Calculated density of states near the Fermi level, maximum atomic spin moment and Fermi velocity for 9 crystals that contain manganese (r2SCAN, VASP 6.6.1). Structures were relaxed beforehand with PBEsol. The column of mean atomic mass was worked out from the formulae, not calculated. Bear in mind that some of these crystals exist only on paper. Calculations like these do not show whether they can be made.

<table>
<tr><th>crystal</th><th>structure</th><th>mean atomic mass (u)</th><th>DOS within 0.2 eV of the Fermi level (states/eV per atom)</th><th>max. spin moment of an atom (μB)</th><th>mean Fermi velocity (×10⁵ m/s)</th></tr>
<tr><td>MnSi</td><td>NiAs type</td><td>41.5</td><td>0.58</td><td>2.23</td><td>4.0</td></tr>
<tr><td>MnNi</td><td>CsCl type</td><td>56.8</td><td>0.55</td><td>3.78</td><td>4.0</td></tr>
<tr><td>MnCo</td><td>WC type</td><td>56.9</td><td>1.28</td><td>2.44</td><td>3.2</td></tr>
<tr><td>MnCoRuSi</td><td>F-43m</td><td>60.8</td><td>0.44</td><td>3.13</td><td>1.9</td></tr>
<tr><td>Mn2PI</td><td>P3m1</td><td>66.9</td><td>0.87</td><td>4.17</td><td>1.9</td></tr>
<tr><td>MnFeCoPd</td><td>P4mm</td><td>69.0</td><td>0.64</td><td>3.53</td><td>3.4</td></tr>
<tr><td>MnZnTe2</td><td>R-3m</td><td>93.9</td><td>0.43</td><td>4.12</td><td>5.3</td></tr>
<tr><td>MnGaNiPt</td><td>F-43m</td><td>94.6</td><td>0.60</td><td>3.86</td><td>5.1</td></tr>
<tr><td>MnCoPdPt</td><td>P4mm</td><td>103.8</td><td>0.65</td><td>3.97</td><td>3.8</td></tr>
</table>

There is a general tendency here for a larger maximum atomic spin moment to go with a higher mean atomic mass. Against the trend, Mn2PI has a mean atomic mass of 66.9 u, lower than the 94.6 u of MnGaNiPt, even though its maximum atomic spin moment of 4.17 μB is larger than the 3.86 μB of MnGaNiPt.